Computed volume per atom, bulk modulus and Poisson's ratio for a set of crystals of three elements

The table lists the volume per atom, bulk modulus and Poisson's ratio of 11 crystals of three elements, calculated with MACE-MPA-0 in MACE.

```
crystal    structure  volume per atom (Å³)  bulk modulus (GPa)  Poisson's ratio
Li4IBr3        Pm-3m                22.848                  22             0.24
Cd3Hg2Te5        R3m                36.898                  35             0.34
La4Sn2Pb       I-42d                33.897                  36             0.23
MgBe2As2       P-3m1                16.267                  81             0.30
Cd2SnO4         Imma                14.553                 117             0.35
Sc5GaN6        P-6m2                13.101                 156             0.29
Al4Co3Ni4       P3m1                12.149                 160             0.35
WSeO6          Fm-3m                12.858                 176             0.23
TiAl2Mo         Pmmm                15.501                 176             0.37
CoNi2Pd         P3m1                12.249                 194             0.32
CdSiO3          R-3c                 9.514                 220             0.29
```

The bulk modulus ranges from 22 GPa for Li4IBr3 to 220 GPa for CdSiO3. In general, a larger volume per atom goes with a lower bulk modulus in this table, although the relation does not hold for every pair. Against this tendency, the bulk modulus of TiAl2Mo (176 GPa) is higher than that of Sc5GaN6 (156 GPa), even though the volume per atom of TiAl2Mo (15.501 Å³) is larger than that of Sc5GaN6 (13.101 Å³). Of the crystals listed, 3 contain oxygen. Their mean bulk modulus is 171 GPa, against 108 GPa for the remaining entries.